## Crystals that contain aluminium: mean nearest-neighbour distance and minimum direct gap

The table below gives the mean nearest-neighbour distance and minimum direct gap of 7 crystals that contain aluminium, as calculated with r2SCAN+D3(BJ) in VASP 6.6.1.

| crystal | mean nearest-neighbour distance (Å) | minimum direct gap (eV) |
|---|---|---|
| Al2Ga6Te3Se3S2 (Pm) | 2.45 | 1.32 |
| LaAlS3 (cubic perovskite) | 2.51 | 0.93 |
| Ga3AlN4 (P-4m2) | 1.92 | 2.74 |
| AlGaIn2P4 (R3m) | 2.41 | 1.30 |
| Al2Ga6TeSe7 (P3m1) | 2.46 | 1.05 |
| AlIn7Se8 (Cm) | 2.60 | 1.04 |
| AlIn2P3 (I-4m2) | 2.46 | 1.87 |

As a rule, the mean nearest-neighbour distance and the minimum direct gap move in opposite directions in this table, although individual crystals may depart from this. The tendency does not hold for AlIn2P3 and AlGaIn2P4. With a mean nearest-neighbour distance of 2.46 Å, AlIn2P3 lies above AlGaIn2P4 at 2.41 Å, yet the minimum direct gap of AlIn2P3 is larger, with 1.87 eV against 1.30 eV.